The table lists effective electron mass, lattice parameter a and effective hole mass for 7 crystals of space group R3 that contain hydrogen, calculated with PBEsol in Quantum ESPRESSO.

| crystal | electron mass (mₑ) | a (Å) | hole mass (mₑ) |
|---|---|---|---|
| V2AgHO6 | 1.64 | 4.78 | 1.657 |
| Ba3Al3SiGe2H3 | 0.24 | 7.48 | 0.667 |
| Ba2SrAl3Si3H3 | 0.27 | 7.39 | 1.196 |
| NaNb2HO6 | 1.14 | 5.34 | 2.605 |
| V2CuHO6 | 1.17 | 4.71 | 1.311 |
| BaSr2Al3Si3H3 | 0.26 | 7.34 | 0.797 |
| LiTa2HO6 | 1.48 | 5.07 | 2.136 |

Crystals with a larger lattice parameter a mostly have a smaller effective electron mass, with some exceptions. One exception: the lattice parameter a of V2AgHO6 is larger than that of V2CuHO6, 4.78 Å against 4.71 Å, yet its effective electron mass, 1.64 mₑ, is larger than 1.17 mₑ. Lattice parameter a averages 4.97 Å over the 4 crystals that contain oxygen and 7.40 Å over the remaining ones. Of all entries, Ba3Al3SiGe2H3 has the largest lattice parameter a, 7.48 Å, and V2CuHO6 the smallest lattice parameter a, 4.71 Å.